The values of density and mean nearest-neighbour distance in this table are calculated, not measured. They come from PBEsol runs in the unnamed code for 13 crystals of four elements. The mean atomic mass is given for reference. It follows from the formula alone.

```
crystal      structure  density (g/cm³)  mean nearest-neighbour distance (Å)  mean atomic mass (u)
La2Pt2BiSb       P-4m2             10.5                                2.940                   166
Y2Pt2GeSn        P-4m2              9.3                                2.794                   127
AlGePbH           P3m1              6.9                                2.113                    77
Ba2TiRuO6        Fm-3m              6.9                                2.143                    52
ScZn2Te3H        P-6m2              6.7                                2.636                    80
CaZr2PbO6        I-42m              6.5                                2.175                    53
HfGe5N4O6           Cm              6.4                                1.921                    43
ZrTi2WSi4        I-4m2              6.1                                2.514                    60
ZrTi3Si4Ge4       C222              5.8                                2.582                    53
Si3Ge2SnN8        C2/m              5.7                                1.856                    33
Y6ScAlN8          C2/m              5.6                                2.337                    45
Cs2CuAgO2         C2/m              4.8                                2.236                    78
SrCaPI            Pmm2              2.9                                2.860                    71
```

In this table, the mean atomic mass tends to be higher where the mean nearest-neighbour distance is larger. Compare Y6ScAlN8 with AlGePbH. The mean nearest-neighbour distance of Y6ScAlN8 is larger, at 2.337 Å versus 2.113 Å. Its mean atomic mass, at 45 u versus 77 u, is lower all the same. The mean nearest-neighbour distance ranges from 1.856 Å for Si3Ge2SnN8 to 2.940 Å for La2Pt2BiSb. Calculations of this kind do not show whether all of these crystals can be made. Some exist only on paper.